Densities of states near the Fermi level across crystals that contain copper

The following table gives densities of states near the Fermi level for 9 crystals that contain copper. The values were obtained from MS-B86bl calculations performed with VASP 6.6.1. Prior to these calculations, all structures were relaxed using r2SCAN. Unlike the other columns, the mean atomic mass is determined by the formula alone.

```
crystal   structure  DOS within 0.2 eV of the Fermi level (states/eV per atom)  mean atomic mass (u)
Cu2SnTe3       Imm2                                                      0.119                104.77
Cu3SbTe4      I-42m                                                      0.323                102.85
Cu3Pb          Pmmn                                                      0.294                 99.46
InCu2          C2/m                                                      0.241                 80.64
Cu3Sn          Pmmn                                                      0.267                 77.34
ZrCuGe2      P4/nmm                                                      0.405                 75.01
TaAl3Cu2       P4mm                                                      0.453                 64.83
NiCu3      P6_3/mmc                                                      0.486                 62.33
NiCuO2       I4_122                                                      0.624                 38.56
```

Of all entries, the density of states near the Fermi level is highest for NiCuO2, at 0.624 states/eV per atom, and lowest for Cu2SnTe3, at 0.119 states/eV per atom. As a rule, though not without exception, the crystals with a higher mean atomic mass show a lower density of states near the Fermi level. The tendency does not hold for Cu3SbTe4 compared with InCu2. Although the mean atomic mass of Cu3SbTe4 is higher, 102.85 u as opposed to 80.64 u, its density of states near the Fermi level of 0.323 states/eV per atom is higher than the 0.241 states/eV per atom of InCu2. Cu2SnTe3 and Cu3SbTe4 have nearly the same mean atomic mass (104.77 u and 102.85 u) but clearly different values of density of states near the Fermi level (0.119 states/eV per atom and 0.323 states/eV per atom).